## Minimum direct gaps of crystals of three elements

Calculated values (r2SCAN0+SOC, the unnamed code) of the minimum direct gaps for 7 crystals of three elements follow. Before these calculations, each structure was relaxed with r2SCAN. The mean atomic mass column follows directly from each formula.

| crystal | structure | minimum direct gap (eV) | mean atomic mass (u) |
|---|---|---|---|
| LiGaS2 | I-42d | 5.22 | 35.20 |
| NaGaS2 | I-42d | 4.82 | 39.21 |
| Be4S3O | P-43m | 4.50 | 18.53 |
| Be4Se3O | P-43m | 3.46 | 36.12 |
| AgGaS2 | I-42d | 3.23 | 60.43 |
| GaAuS2 | I-42d | 1.82 | 82.70 |
| Be4Te3O | P-43m | 1.38 | 54.36 |

Mean atomic mass and minimum direct gap tend to move in opposite directions in this table. LiGaS2 and Be4S3O do not fit. The mean atomic mass is higher for LiGaS2 (35.20 u against 18.53 u), while the minimum direct gap of LiGaS2 is larger (5.22 eV against 4.50 eV).

The series Be4S3O 4.50 eV, Be4Se3O 3.46 eV, Be4Te3O 1.38 eV changes one element down a group, and each step gives a fall in minimum direct gap. Of all entries, LiGaS2 has the largest minimum direct gap, at 5.22 eV, and Be4Te3O the smallest, at 1.38 eV.